# A look at density and volume per atom in crystals of 5 elements

For 6 crystals of 5 elements, the density and volume per atom listed here come from calculations with AM05, carried out in SIESTA 5.4.2. The mean atomic mass does not come from the calculations at all but simply from the composition in the formula.

```
crystal        structure  density (g/cm³)  mean atomic mass (u)  volume per atom (Å³)
AlGaIn2Te2Se2         C2              5.4                    92                28.295
BaSrNiMoO6         F-43m              6.3                    48                12.453
Al2Ga5InSb2P6         Pm              4.2                    59                23.304
ZrHfTiSiO8           I-4              6.4                    39                10.163
SrMgHfTiO6         F-43m              5.8                    43                12.507
Ta2NbV2CrC4           Pm              9.8                    66                11.133
```

- The largest volume per atom in the table belongs to AlGaIn2Te2Se2, at 28.295 Å³, while ZrHfTiSiO8 sits at the other end with 10.163 Å³.
- The density and the volume per atom tend to pull in opposite directions: where the density is higher, the volume per atom is usually smaller.
- The comparison between AlGaIn2Te2Se2 and Al2Ga5InSb2P6 breaks the pattern. The density is 5.4 g/cm³ for AlGaIn2Te2Se2 and 4.2 g/cm³ for Al2Ga5InSb2P6, but the volume per atom of AlGaIn2Te2Se2, 28.295 Å³, is larger than the 23.304 Å³ found for Al2Ga5InSb2P6.
- Density is mean atomic mass divided by volume per atom, so a roomier crystal can still be the denser one if its atoms are heavy enough. That is what happens with AlGaIn2Te2Se2: its atoms average 92 u, while those of Al2Ga5InSb2P6 average 59 u.
- Averaged over the 3 crystals that contain oxygen, the volume per atom comes to 11.708 Å³. The remaining crystals average 20.911 Å³.